For 14 single layers, the table gives the in-plane Young's modulus and minimum direct gap as calculated with r2SCAN in the unnamed code.

```
crystal        in-plane Young's modulus (N/m)  minimum direct gap (eV)
GaInTe3                                    59                      0.6
Ga3In3Te3Se2S                              54                      0.7
WSeS                                      136                      1.8
InSe                                       53                      2.0
WO2                                       251                      2.2
ZrTiP2Cl2                                  60                      1.9
Al2TeSe                                    68                      2.5
ZnGa2Se4                                  108                      1.1
ZrSnP2Cl2                                  38                      0.9
GaInSe2                                    63                      2.0
CdBr2                                      26                      4.0
ZrHfP2Cl2                                  60                      2.4
Bi2Se3                                     27                      1.5
WSe2                                      124                      1.6
```

The minimum direct gap and the in-plane Young's modulus show no clear relation in this table. Averaged over the 4 crystals that contain gallium, the minimum direct gap is 1.1 eV. The remaining crystals average 2.1 eV.